The 6 crystals of four elements in the table below were treated with PBEsol in PySCF 2.15.1, and their calculated maximum atomic spin moments are listed. Prior to these calculations, all structures were relaxed with PBE. Mean atomic masses were computed from the chemical formulae and do not depend on the calculations.

| crystal | mean atomic mass (u) | max. spin moment of an atom (μB) |
|---|---|---|
| LaGdPt2Bi2 (P-4m2) | 184.0 | 7.097 |
| GdCdHgPt (F-43m) | 166.3 | 7.162 |
| GdY2SbC (P4/mmm) | 93.8 | 7.275 |
| FeBiAsS (P4/nmm) | 93.0 | 2.224 |
| FeSbAsS (P4/nmm) | 71.1 | 2.217 |
| Ba2VRuO6 (P4/mmm) | 52.3 | 0.836 |

The largest maximum atomic spin moment in the table is that of GdY2SbC (7.275 μB), and the smallest is that of Ba2VRuO6 (0.836 μB). The maximum atomic spin moment and the mean atomic mass broadly increase together across the table. GdY2SbC and LaGdPt2Bi2 depart from this pattern: with 7.275 μB against 7.097 μB, GdY2SbC has the larger maximum atomic spin moment, yet its mean atomic mass of 93.8 u is lower than the 184.0 u found for LaGdPt2Bi2. GdCdHgPt and GdY2SbC are almost indistinguishable in maximum atomic spin moment (7.162 μB against 7.275 μB), yet their mean atomic mass differs substantially, being 166.3 u for GdCdHgPt and 93.8 u for GdY2SbC.